# Crystals that contain potassium: density and mean nearest-neighbour distance

Here we look at 8 crystals that contain potassium. Their density and mean nearest-neighbour distance were calculated with MACE-MPA-0 in MACE and are given in the table. We list the mean atomic mass for reference. It is worked out from the formula, not from the calculations.

```
crystal,structure,density (g/cm³),mean nearest-neighbour distance (Å),mean atomic mass (u)
K4TeSe,R-3m,2.4,3.39,60.5
K2Na2IClO,I4mm,2.4,2.54,43.2
KYS2,R-3m,3.0,2.89,48.0
RbK2Mn2F7,I4/mmm,3.3,2.31,33.9
KNiF3,I4/mcm,3.8,2.20,31.0
KLaMg2O4,P4/mmm,3.9,2.22,36.3
K2TaAsO6,Fm-3m,6.0,2.07,43.0
KBa2Bi3O9,P-3m1,7.2,2.34,72.3
```

The largest mean nearest-neighbour distance belongs to K4TeSe (3.39 Å). The smallest mean nearest-neighbour distance belongs to K2TaAsO6 (2.07 Å). The density and the mean nearest-neighbour distance mostly move in opposite directions here. KBa2Bi3O9 and KNiF3 go against this. Although KBa2Bi3O9 has the higher density of the two, 7.2 g/cm³ against 3.8 g/cm³, its mean nearest-neighbour distance is larger, 2.34 Å against 2.20 Å.